Below are ionisation energy and mean nearest-neighbour distance for 9 films that contain oxygen. All values come from PBE calculations run in GPAW.

| crystal | crystal structure | film | ionisation energy (eV) | mean nearest-neighbour distance (Å) |
|---|---|---|---|---|
| SiO2(0001) | – | 7 Å, O at the surface | 8.428 | 1.60 |
| SnSiO4(110) | I4_1/amd | 9.3 Å | 7.876 | 1.74 |
| TiSiO4(100) | Cmmm | 12.6 Å | 7.585 | 1.79 |
| ZnGeO3(11-20) | R-3 | 7.6 Å | 7.240 | 1.88 |
| GeSnO4(010) | Cmmm | 10.0 Å | 7.162 | 1.96 |
| YNbO4(100) | P2_1 | 15.6 Å | 6.781 | 2.00 |
| SnO2(001) | – | 8 Å, Sn at the surface | 6.434 | 2.02 |
| MgZnO2(11-20) | R3m | 4.9 Å | 5.470 | 1.90 |
| CaLaAlO4(100) | I4mm | 9.3 Å | 4.447 | 2.03 |

Most crystals with a higher ionisation energy have a smaller mean nearest-neighbour distance, with some exceptions. The trend does not always hold. YNbO4(100) has a higher ionisation energy than MgZnO2(11-20) (6.781 eV against 5.470 eV), yet its mean nearest-neighbour distance is larger: 2.00 Å compared with 1.90 Å.